## Values of effective hole mass and band gap calculated for crystals of four elements

Calculations with r2SCAN+D3(BJ), carried out in the unnamed code, provided the effective hole mass and band gap of the 17 crystals of four elements given in the table.

| crystal | structure | hole mass (mₑ) | band gap (eV) |
|---|---|---|---|
| Mg2Bi3SbO12 | Cmm2 | 1.62 | 0.406 |
| TiSn2SeS5 | P3m1 | 0.56 | 0.418 |
| Bi3SbTe2Se4 | Cm | 0.32 | 0.524 |
| In8TeSe6S | Cm | 0.23 | 0.834 |
| Ga4TeSeS2 | P3m1 | 0.27 | 0.852 |
| Zr2HfSe2S4 | Cm | 0.32 | 0.950 |
| ZrHf2Se2S4 | Cm | 0.31 | 1.021 |
| HfSn2SeS5 | P3m1 | 0.59 | 1.072 |
| ScSbTe2Se | R3m | 0.54 | 1.131 |
| Cd2AsPSe6 | R3 | 0.85 | 1.481 |
| Zn2AlAgSe4 | I-42m | 0.40 | 1.726 |
| Ca2TaAlO6 | P4/mmm | 1.22 | 2.129 |
| GaAg2BS4 | I-4 | 0.83 | 2.188 |
| ZnAl2SiO6 | I4/m | 1.71 | 2.567 |
| Sc2TaVO8 | I-4 | 2.20 | 2.806 |
| Mg2TiSnO6 | R3 | 1.69 | 3.755 |
| H4CN2O | P-42_1m | 4.78 | 5.630 |

The band gap ranges from 0.406 eV for Mg2Bi3SbO12 to 5.630 eV for H4CN2O. Where the band gap is larger, the effective hole mass is mostly larger too. This trend is not followed by Zn2AlAgSe4 and Mg2Bi3SbO12. For Zn2AlAgSe4, the band gap is 1.726 eV and the effective hole mass is 0.40 mₑ, while for Mg2Bi3SbO12 they are 0.406 eV and 1.62 mₑ. Thus the band gap of Zn2AlAgSe4 is larger, but its effective hole mass is smaller. A mean band gap of 1.001 eV is obtained for the 10 crystals that contain selenium, compared with 2.783 eV for the rest.